The density of states near the Fermi level, distance to the site's neighbours and change in volume per atom of the 13 point defects in crystals that contain aluminium in the following table are calculated values, obtained with HISS as implemented in the unnamed code.

| crystal | crystal structure | defect | DOS within 0.4 eV of the Fermi level (states/eV per atom) | mean distance to neighbours (Å) | change in volume (%) |
|---|---|---|---|---|---|
| NbAl3 | I4/mmm | 2.08% In | 0.1 | 2.8648 | 0.6 |
| AlP | NiAs type | 2.78% Si | 0.1 | 2.5801 | 0.4 |
| Al5Mo | R-3c | Ni-doped, cell of 48 atoms | 0.1 | 2.7137 | -0.6 |
| Al3Ir | P6_3/mmc | 12.5% Co | 0.2 | 2.5963 | -1.2 |
| AlCuPt2 | P4/mmm | Zn-doped, cell of 32 atoms | 0.2 | 2.7076 | 0.1 |
| AlPd | P2_13 | Ni-doped, cell of 32 atoms | 0.2 | 2.7323 | -1.0 |
| Ti2AlC | P6_3/mmc | V-doped, cell of 32 atoms | 0.3 | 2.0036 | -1.1 |
| TiAlCu2 | Heusler | Cd-doped, cell of 32 atoms | 0.3 | 2.6612 | 1.1 |
| Al | I4/mmm | Be-doped, cell of 36 atoms | 0.3 | 2.7708 | -1.2 |
| TiAl2 | I4_1/amd | Hg-doped, cell of 24 atoms | 0.3 | 2.8352 | 1.4 |
| MnAl2Si | P6_3/mmc | Zn-doped, cell of 32 atoms | 0.3 | 2.6321 | 0.1 |
| Ti2AlN | P6_3/mmc | 12.5% Si | 0.3 | 2.8441 | -1.0 |
| Ba3Al3Ga2 | P6_3/mmc | Li-doped, cell of 32 atoms | 0.3 | 2.6934 | 1.1 |

Within this set, knowing the change in volume per atom of a crystal says little about its distance to the site's neighbours. The distance to the site's neighbours is largest for NbAl3 with 2.08% In, at 2.8648 Å, and smallest for V-doped Ti2AlC, at 2.0036 Å.